For this comparison I took 13 crystals that contain molybdenum and calculated their volume per atom and minimum direct gap with LDA, using CP2K. No calculation lies behind the mean atomic mass. The formula fixes it.

| crystal | structure | mean atomic mass (u) | volume per atom (Å³) | minimum direct gap (eV) |
|---|---|---|---|---|
| Mo4Te7S | Pm | 109.1 | 23.9 | 0.72 |
| Mo2Te3Se | P2_1/m | 108.9 | 23.7 | 0.87 |
| MoTeSe | P6_3mc | 100.8 | 22.0 | 1.30 |
| CrMoSe4 | P-6m2 | 77.3 | 18.8 | 0.61 |
| Mo2Se3S | P3m1 | 76.8 | 18.9 | 0.93 |
| Mo2Se3S | P-3m1 | 76.8 | 19.0 | 1.49 |
| Mo4Te2SeS5 | Cm | 73.2 | 19.4 | 0.84 |
| Mo2TeS3 | P3m1 | 69.3 | 18.6 | 1.02 |
| MoSeS | C2/m | 69.0 | 18.4 | 1.38 |
| MoSeS | P-6m2 | 69.0 | 18.2 | 0.89 |
| Mo3Se2S4 | Cm | 63.8 | 17.9 | 1.34 |
| Mo2SeS3 | C2/m | 61.2 | 17.6 | 1.43 |
| ZnMoO4 | I4_1/a | 37.6 | 10.5 | 1.50 |

Of all the crystals in the table, ZnMoO4 has the largest minimum direct gap, 1.50 eV. The smallest minimum direct gap, 0.61 eV, belongs to CrMoSe4. The minimum direct gap and the mean atomic mass largely move against each other: the larger the one, the lower the other, as a rule. MoTeSe and Mo4Te2SeS5 break the pattern. With 1.30 eV, MoTeSe has the larger minimum direct gap (against 0.84 eV for Mo4Te2SeS5), while its mean atomic mass of 100.8 u is higher than the 73.2 u of Mo4Te2SeS5. Because LDA usually gives slightly smaller volumes than measured, the densities here are likely slightly too high.